For each of 18 crystals of two elements, the table gives the formation energy and volume per atom as calculated with PBEsol in Quantum ESPRESSO.

```
crystal	formation energy (eV/atom)	volume per atom (Å³)
NiO2 (I4/m)	-0.74	10.393
NiAs3 (Im-3)	-0.20	17.855
MgTi (WC type)	0.23	18.547
W3Mo2 (C2/m)	-0.01	15.523
Cu3Pt (R-3m)	-0.06	12.470
CaGa5 (P-6m2)	-0.02	20.377
Tl4C3 (R-3m)	1.56	18.891
FePd (WC type)	0.03	13.275
Ge11Sn (P3m1)	0.02	23.785
Si5Sn3 (P-43m)	0.14	25.029
NbCo2 (cubic Laves)	-0.17	12.205
YSe (rock salt)	-1.86	23.008
PtSi (zinc blende)	-0.36	19.316
Ru2B3 (P6_3/mmc)	-0.37	9.219
Ti3Pd (Pm-3n)	-0.38	15.574
BN (rock salt)	0.30	5.290
WMo (R-3m)	0.40	15.893
TiNi3 (P6_3/mmc)	-0.51	11.248
```

There is no clear trend linking the formation energy to the volume per atom in these results. At the top of the formation energy range is Tl4C3 with 1.56 eV/atom, and at the bottom is YSe with -1.86 eV/atom.